# Table of calculated shear modulus, mean nearest-neighbour distance and Poisson's ratio for crystals of two elements

The table below lists the shear modulus, mean nearest-neighbour distance and Poisson's ratio of 14 crystals of two elements, calculated with PET-OMat-S in UPET.

```
crystal              shear modulus (GPa)  mean nearest-neighbour distance (Å)  Poisson's ratio
Pd5Pb3 (Pbam)                       13.5                                2.786             0.41
Ge3Pb (P-4m2)                       23.5                                2.602             0.28
Sc4Te3 (R-3m)                       26.4                                2.920             0.30
CaGa2 (cubic Laves)                 36.9                                2.988             0.16
BaAl2 (cubic Laves)                 37.9                                3.193             0.16
ZrHf (WC type)                      48.0                                3.160             0.29
CoCu2 (I4/mmm)                      54.7                                2.488             0.35
NiPd (WC type)                      55.0                                2.629             0.36
Co7Pt (Fm-3m)                       94.1                                2.542             0.27
Co2Mo (P6_3/mmc)                   108.5                                2.448             0.27
TaCo2 (cubic Laves)                115.0                                2.512             0.27
NiIr (Pmmm)                        119.0                                2.498             0.30
FeRu3 (P6_3/mmc)                   160.5                                2.582             0.25
CrC (rock salt)                    178.3                                2.035             0.24
```

Of the crystals in the table, BaAl2 has the largest mean nearest-neighbour distance at 3.193 Å, and CrC the smallest at 2.035 Å. In general, the mean nearest-neighbour distance is smaller where the shear modulus is higher, with some exceptions. One departure from the trend concerns BaAl2 and Pd5Pb3. With a shear modulus of 37.9 GPa, BaAl2 lies above Pd5Pb3 at 13.5 GPa, but its mean nearest-neighbour distance, 3.193 Å, is larger than that of Pd5Pb3, 2.786 Å.